Change in volume per atom, distance to the site's neighbours and substitution energy across point defects in crystals that contain selenium

We calculated the change in volume per atom, distance to the site's neighbours and substitution energy of 8 point defects in crystals that contain selenium with MACE-MPA-0+D3(BJ), using MACE, and collect the values below.

| crystal | crystal structure | defect | change in volume (%) | mean distance to neighbours (Å) | substitution energy (eV) |
|---|---|---|---|---|---|
| Al4Te2SeS | P3m1 | Sn-doped, cell of 32 atoms | 1.406 | 2.650 | 0.69 |
| Ga4TeSe2S | P3m1 | Sb-doped, cell of 32 atoms | 1.386 | 2.602 | 1.58 |
| WMoTeSe3 | P3m1 | Ta-doped, cell of 24 atoms | 0.900 | 2.673 | −0.72 |
| GaIn3Se2S2 | P3m1 | Cd-doped, −3% biaxial strain in the (0001) plane, cell of 32 atoms | 0.316 | 2.647 | 1.07 |
| Mo4Se5S3 | P3m1 | Nb-doped, cell of 36 atoms | 0.311 | 2.517 | −0.47 |
| WSeS | P3m1 | Cl-doped, cell of 36 atoms | −0.101 | 2.502 | 0.15 |
| GaInSeS | P3m1 | Ge-doped, cell of 32 atoms | −0.301 | 2.420 | 1.13 |
| Sn2SeS3 | P3m1 | Ge-doped, cell of 24 atoms | −1.022 | 2.529 | 0.78 |

The change in volume per atom is largest for Sn-doped Al4Te2SeS at 1.406 % and smallest for Ge-doped Sn2SeS3 at −1.022 %. In most pairs of crystals, the one with the larger distance to the site's neighbours also has the larger change in volume per atom. Ge-doped Sn2SeS3 and Cl-doped WSeS go against this tendency. Ge-doped Sn2SeS3 has the larger distance to the site's neighbours (2.529 Å against 2.502 Å), yet its change in volume per atom, −1.022 %, is smaller than that of Cl-doped WSeS, −0.101 %. The mean change in volume per atom is 1.231 % for the 3 crystals that contain tellurium and −0.159 % for the remaining ones. The distance to the site's neighbours barely separates Sn-doped Al4Te2SeS (2.650 Å) from Cd-doped GaIn3Se2S2 (2.647 Å), while the change in volume per atom does: 1.406 % against 0.316 %.